Bulk modulus, Poisson's ratio and Debye temperature of crystals that contain oxygen

This table gives calculated bulk modulus, Poisson's ratio and Debye temperature for 15 crystals that contain oxygen. All values come from MACE-MPA-0 calculations that we run in MACE.

| crystal | bulk modulus (GPa) | Poisson's ratio | elastic Debye temperature (K) |
|---|---|---|---|
| Ru3O8 (Cmmm) | 229.99 | 0.31 | 613.79 |
| NaSbO3 (P4/mbm) | 137.07 | 0.22 | 608.17 |
| Sc2Ga2SiO8 (C2/m) | 147.53 | 0.29 | 604.96 |
| KSrNb2O6 (P4/mmm) | 162.11 | 0.28 | 571.66 |
| Sr3HfSn2O9 (P4/mmm) | 146.52 | 0.25 | 507.97 |
| BaCaNb2O6 (Fm-3m) | 169.80 | 0.32 | 489.94 |
| Sr3Ni2O5 (Immm) | 75.30 | 0.23 | 410.67 |
| La2ScGaO6 (Fm-3m) | 174.96 | 0.39 | 375.56 |
| GaIn2Cu3O6 (C2/m) | 122.18 | 0.35 | 366.95 |
| SrRu2PbO6 (Amm2) | 123.38 | 0.32 | 365.16 |
| NbRuPb2O6 (P4/mbm) | 157.05 | 0.36 | 338.85 |
| Zn3CdO4 (P-43m) | 115.88 | 0.37 | 337.47 |
| In2Cd2O5 (P6_3/mmc) | 116.52 | 0.40 | 270.85 |
| Mg2ZnHg3O6 (C2/m) | 88.80 | 0.36 | 259.26 |
| YCuSeO (R3m) | 76.44 | 0.38 | 243.20 |

The highest Poisson's ratio we find is that of In2Cd2O5, 0.40, and the lowest Poisson's ratio is that of NaSbO3, 0.22. Most crystals follow one pattern here: the higher the Poisson's ratio, the lower the Debye temperature. Compared with Sr3Ni2O5, Ru3O8 goes against the trend. It has a higher Poisson's ratio, 0.31 instead of 0.23, and still its Debye temperature of 613.79 K is higher than the 410.67 K of Sr3Ni2O5. If we split the table, the 4 crystals that contain strontium reach a mean Poisson's ratio of 0.27, and the rest reach 0.34.